**Crystals that contain silver: density and Fermi velocity**

We begin with a table of 10 crystals that contain silver and their density and Fermi velocity. The values come from calculations with WC, carried out in SIESTA.

| crystal | structure | density (g/cm³) | mean Fermi velocity (×10⁵ m/s) |
|---|---|---|---|
| AgW3 | Cu3Au type | 17.336 | 6.3 |
| Li2AgSn | F-43m | 5.792 | 10.3 |
| InCu2Ag | F-43m | 9.472 | 13.0 |
| AlCu2Ag | F-43m | 8.000 | 12.6 |
| Li2AgPb | F-43m | 7.395 | 10.2 |
| CoCuAgSn | F-43m | 9.754 | 4.3 |
| Li3Ag | Fm-3m | 3.304 | 7.3 |
| Ag3Sn | Fm-3m | 9.858 | 11.9 |
| AgMo3 | Cmmm | 10.373 | 5.8 |
| Ag3Au | Cu3Au type | 12.883 | 11.1 |

- No clear connection between the Fermi velocity and the density can be seen among the crystals listed.
- Among the crystals, 3 contain lithium. Their mean density is 5.497 g/cm³, against 11.097 g/cm³ for the other crystals.
- The density of AgW3, 17.336 g/cm³, is the highest in the table, while that of Li3Ag, 3.304 g/cm³, is the lowest.